### Calculated net spin moments per atom for crystals that contain oxygen

The net spin moments per atom of 17 crystals that contain oxygen, calculated at the r2SCAN level with VASP 6.6.1, are listed in the table. The crystal structures were not relaxed in these calculations but taken from a prior relaxation with PBE. The mean atomic mass is not a calculated result but follows directly from the chemical formula.

| crystal | mean atomic mass (u) | net moment per atom (μB) |
|---|---|---|
| MgFe2O4 (spinel) | 28.57 | 1.43 |
| Hf2TiTaO8 (P-4m2) | 59.48 | 0.05 |
| HfVO4 (Cmmm) | 48.90 | 0.17 |
| La2AlFeO6 (R-3) | 45.66 | 0.50 |
| VCrO4 (Cmcm) | 27.82 | 0.50 |
| TiVO4 (P2_1/m) | 27.13 | 0.17 |
| TaNb2VO8 (P2/m) | 45.47 | 0.25 |
| HfVO4 (Pc) | 48.90 | 0.17 |
| Ti3NbO8 (C222) | 30.37 | 0.06 |
| CoSbO3 (P4mm) | 45.74 | 0.80 |
| TiRuGe2O8 (Imm2) | 35.18 | 0.17 |
| Mg3Mn2Cd3O8 (Pmm2) | 40.50 | 0.62 |
| TiAl2BiO6 (R3) | 40.68 | 0.10 |
| Cr2BiSbO6 (R3) | 53.07 | 0.60 |
| TaVO4 (Cmc2_1) | 49.31 | 0.33 |
| MgCu2O4 (spinel) | 30.77 | 0.57 |
| CrMoO4 (Cmmm) | 35.32 | 0.00 |

For the crystals considered here, net spin moment per atom and mean atomic mass vary largely independently of each other. The net spin moments per atom range from 0.00 μB for CrMoO4 to 1.43 μB for MgFe2O4.